# Crystals that contain hafnium compared by density, density of states near the Fermi level and mean nearest-neighbour distance

For 12 crystals that contain hafnium, the density, density of states near the Fermi level and mean nearest-neighbour distance were calculated with HISS, using the unnamed plane-wave code, and the results are collected in the following table. The mean atomic mass given in the table is not a result of the calculations but follows directly from the formula.

\begin{tabular}{lrrrrr}
\hline
crystal & structure & density (g/cm³) & DOS within 0.2 eV of the Fermi level (states/eV per atom) & mean atomic mass (u) & mean nearest-neighbour distance (Å) \\
\hline
HfTa2SiC4 & P3m1 & 9.58 & 0.40 & 77.06 & 2.004 \\
Hf2TiN & Cmmm & 10.66 & 0.38 & 104.71 & 2.167 \\
HfTi2C3 & Immm & 7.97 & 0.09 & 51.71 & 2.173 \\
Hf2TaN & Cmmm & 14.21 & 0.31 & 137.98 & 2.189 \\
Hf2NbN & Cmmm & 11.81 & 0.34 & 115.97 & 2.190 \\
HfTaCN & R3m & 14.20 & 0.23 & 96.36 & 2.216 \\
HfS & NiAs type & 10.45 & 0.27 & 105.28 & 2.600 \\
HfMoSi & P-62m & 10.29 & 0.54 & 100.84 & 2.607 \\
HfTiSi & P-62m & 8.31 & 0.34 & 84.81 & 2.634 \\
HfTaSi & Fmmm & 12.64 & 0.43 & 129.17 & 2.649 \\
Hf5Se4 & I4/m & 10.59 & 0.29 & 134.26 & 2.739 \\
HfTe & WC type & 11.02 & 0.07 & 153.05 & 2.882 \\
\hline
\end{tabular}

At the extremes of the table are Hf2TaN, whose density of 14.21 g/cm³ is the highest density listed, and HfTi2C3, whose density of 7.97 g/cm³ is the lowest density. The density and the mean atomic mass rise together in most cases, though not in every pair of crystals.

One departure concerns HfTaCN and Hf5Se4. With a density of 14.20 g/cm³, HfTaCN exceeds Hf5Se4 (10.59 g/cm³), while its mean atomic mass, at 96.36 u, is lower than that of Hf5Se4, at 134.26 u. Density is the mean atomic mass divided by the volume per atom. For Hf5Se4, the volume per atom is 21.057 Å³, against 11.265 Å³ for HfTaCN, and this larger volume more than offsets its heavier atoms. That is why Hf5Se4 is the less dense crystal. With a density of 14.21 g/cm³, Hf2TaN closely matches HfTaCN (14.20 g/cm³), but the mean atomic mass of Hf2TaN, 137.98 u, is clearly distinct from the 96.36 u of HfTaCN.